**Crystals of space group Fmm2 that contain germanium: calculated lattice parameter c and mean nearest-neighbour distance**

Calculated values of the lattice parameter c and mean nearest-neighbour distance are presented for 8 crystals of space group Fmm2 that contain germanium. The calculations were carried out with Quantum ESPRESSO at the PBE level. Unlike the other columns, the mean atomic mass is determined by the formula and not by calculation.

```
crystal      c (Å)  mean atomic mass (u)  mean nearest-neighbour distance (Å)
Cu2GeP2Cl2  12.757                    48                               2.3219
ZnRh2Ge3     8.137                    82                               2.6013
Ta10Si3Ge3   9.337                   132                               2.6125
W5Si7Ge3     7.986                    89                               2.6187
CdRh2Ge3     8.226                    89                               2.6437
InRh2Ge3     8.407                    90                               2.6558
W3SiGe5      8.205                   105                               2.6689
CdRh2GePb2   9.632                   134                               2.7690
```

Across the table, the lattice parameter c spans from 7.986 Å in W5Si7Ge3 up to 12.757 Å in Cu2GeP2Cl2. Within this set, the lattice parameter c shows no evident dependence on the mean atomic mass.